Transverse speed of sound and density across crystals of space group Pmm2

Below you'll find 6 crystals of space group Pmm2 with their transverse speed of sound and density. These are calculated values. The method was PET-OMat-S, run in UPET 0.3.1.

| crystal | transverse speed of sound (km/s) | density (g/cm³) |
|---|---|---|
| MnFe2Pd7Pt2 | 2.324 | 12.14 |
| Ni3Cu3Si2 | 2.615 | 7.79 |
| AlGaIn2AsP3 | 2.907 | 4.24 |
| Ta5NbPtIr | 2.442 | 16.55 |
| Sc2TiNbAg4 | 2.096 | 7.33 |
| NbCo2Ni | 3.060 | 8.92 |

The density of Ta5NbPtIr is the highest here, 16.55 g/cm³. The density of AlGaIn2AsP3 is the lowest, 4.24 g/cm³. Sorting by density doesn't bring the transverse speed of sound into any clear order.